In the table that follows, 7 crystals of space group Pm that contain sulfur are listed together with their formation energy, lattice parameter a and band gap. These values were not measured but calculated, with HSE06 in VASP 6.6.1. The mean atomic mass was not a result of the calculations. It followed directly from the formula.

| crystal | formation energy (eV/atom) | a (Å) | band gap (eV) | mean atomic mass (u) |
|---|---|---|---|---|
| Pb8Te3SeS4 | -0.51 | 7.582 | 0.8 | 140.5 |
| Pb8TeSe3S4 | -0.55 | 7.481 | 0.7 | 134.4 |
| ZnCd3Te2SeS | -0.61 | 7.571 | 0.8 | 96.1 |
| CuAg3Sb4S8 | -0.24 | 6.223 | 1.8 | 70.7 |
| Cd2Ag4GeSnS8 | -0.44 | 6.716 | 1.6 | 69.0 |
| Cu3AgSb4S8 | -0.28 | 6.109 | 1.6 | 65.1 |
| Mg3ZnSe2S2 | -1.32 | 5.728 | 3.4 | 45.0 |

The values of the lattice parameter a spanned the range between Mg3ZnSe2S2, with 5.728 Å, and Pb8Te3SeS4, with 7.582 Å. In most cases, a crystal with a larger lattice parameter a than another also had a higher mean atomic mass.

This did not hold for ZnCd3Te2SeS and Pb8TeSe3S4. The lattice parameter a of ZnCd3Te2SeS was larger (7.571 Å against 7.481 Å), while its mean atomic mass was lower (96.1 u against 134.4 u). Crystals that contain tellurium, of which there were 3, had a mean lattice parameter a of 7.545 Å, compared with 6.194 Å for all others. A similar lattice parameter a did not mean a similar mean atomic mass. The crystals Pb8Te3SeS4 and ZnCd3Te2SeS had a lattice parameter a of 7.582 Å and 7.571 Å, but a mean atomic mass of 140.5 u and 96.1 u.